We now look at 17 crystals of two elements. Their densities of states near the Fermi level, as given below, come from PBE calculations carried out in CP2K. We take the crystal structures as relaxed earlier with PBEsol. The mean atomic mass is not a calculated result. It follows directly from the chemical formula.

| crystal | structure | mean atomic mass (u) | DOS within 0.2 eV of the Fermi level (states/eV per atom) |
|---|---|---|---|
| Zr3Hf | Cu3Au type | 113 | 1.37 |
| LiTa3 | Pm-3n | 137 | 1.19 |
| Ti3Ni5 | Im-3m | 55 | 1.16 |
| PtIr3 | Pmmn | 193 | 1.04 |
| CoCu | CsCl type | 61 | 0.84 |
| TiS | R-3m | 40 | 0.79 |
| FeAg3 | Pmm2 | 95 | 0.73 |
| LaZn5 | P6/mmm | 78 | 0.38 |
| Cu3Pd | Cu3Au type | 74 | 0.38 |
| SiGe | I-4m2 | 50 | 0.36 |
| HfGe2 | Fddd | 108 | 0.34 |
| Ag3Au | P4/mmm | 130 | 0.24 |
| CdAg3 | P6_3/mmc | 109 | 0.22 |
| SnC7 | Cm | 25 | 0.21 |
| K2Au3 | Immm | 134 | 0.21 |
| Si7C | R3 | 26 | 0.13 |
| GaBi | zinc blende | 139 | 0.09 |

The mean atomic mass does not follow the density of states near the Fermi level in any clear way across this table. Among these crystals, Zr3Hf has the highest density of states near the Fermi level, at 1.37 states/eV per atom, and GaBi the lowest density of states near the Fermi level, at 0.09 states/eV per atom.